### Degree of spin polarisation near the Fermi level, maximum atomic spin moment and density of states near the Fermi level of crystals of three elements

The degree of spin polarisation near the Fermi level, maximum atomic spin moment and density of states near the Fermi level shown for these 13 crystals of three elements are calculated values, obtained with RPBE in GPAW 26.7.0. All geometries had first been relaxed with PBE, a different method from the one used here.

```
crystal            degree of spin polarisation (%)  max. spin moment of an atom (μB)  DOS within 0.2 eV of the Fermi level (states/eV per atom)
MnCdO2 (P4/mmm)                               86.2                               4.4                                                       0.11
TaVSe5 (I4mm)                                 36.4                               0.9                                                       0.56
BiFeO3 (R3c)                                  58.9                               3.3                                                       0.58
MnGaNi2 (Heusler)                             34.4                               3.3                                                       0.69
Mn3AlC (Pm-3m)                                41.9                               1.4                                                       0.74
Fe2Co3Ni3 (P-4m2)                             58.3                               2.8                                                       0.76
Ga2Co3Ag3 (Pmmm)                              46.7                               1.7                                                       0.76
AlCo2Cu (P3m1)                                55.6                               1.8                                                       0.83
CrMoS6 (Fm-3m)                                22.3                               1.4                                                       0.88
Fe4Co3Ni (P4/mmm)                             70.1                               2.8                                                       1.01
CoIrMo6 (Pm-3)                                11.1                               1.2                                                       1.22
LaOs3Pb2 (P6/mmm)                              6.3                               0.2                                                       1.24
CrMoTe6 (Fm-3m)                               13.5                               2.5                                                       1.29
```

A larger maximum atomic spin moment generally goes with a higher degree of spin polarisation near the Fermi level here, although individual crystals may not follow it. MnGaNi2 and AlCo2Cu do not fit the pattern. The maximum atomic spin moment of MnGaNi2, 3.3 μB, is larger than that of AlCo2Cu, 1.8 μB, but its degree of spin polarisation near the Fermi level is lower: 34.4 % versus 55.6 %. The same holds for CrMoTe6 compared with Mn3AlC. Although CrMoTe6 has a larger maximum atomic spin moment (2.5 μB versus 1.4 μB), its degree of spin polarisation near the Fermi level of 13.5 % is lower than the value of 41.9 % for Mn3AlC. The 3 crystals that contain molybdenum have a mean degree of spin polarisation near the Fermi level of 15.6 %, against 49.5 % for the rest.